We tabulate the longitudinal speed of sound, transverse speed of sound and minimum optical phonon frequency for 10 crystals of space group P3m1 that contain nitrogen. Every entry was calculated. The method is SevenNet-0, and the program is SevenNet 0.13.0.

```
crystal    longitudinal speed of sound (km/s)  transverse speed of sound (km/s)  min. optical phonon at Γ (cm⁻¹)
Hf2TiCN2                                6.084                               3.3                               81
ZrHfMoN3                                4.796                               1.2                               23
ZrTiMoN3                                6.677                               2.8                               87
HfWN                                    4.817                               2.2                               86
TiNbMoN3                                6.112                               2.6                               88
AlGaB2N4                                9.792                               5.2                              123
EuSnAsN                                 3.037                               0.9                               34
HfNb2CN2                                6.718                               3.1                               91
TiNbCrN3                                5.928                               2.8                               89
Y3Al2InN6                               6.108                               2.8                               47
```

Of all crystals here, AlGaB2N4 has the highest minimum optical phonon frequency. Its value is 123 cm⁻¹. The lowest minimum optical phonon frequency is that of ZrHfMoN3, at 23 cm⁻¹. Crystals with a higher minimum optical phonon frequency mostly have a higher longitudinal speed of sound as well. This is a tendency, not a strict rule. HfWN and Y3Al2InN6 go against this tendency. HfWN has the higher minimum optical phonon frequency, 86 cm⁻¹ against 47 cm⁻¹. Yet its longitudinal speed of sound is lower, 4.817 km/s against 6.108 km/s.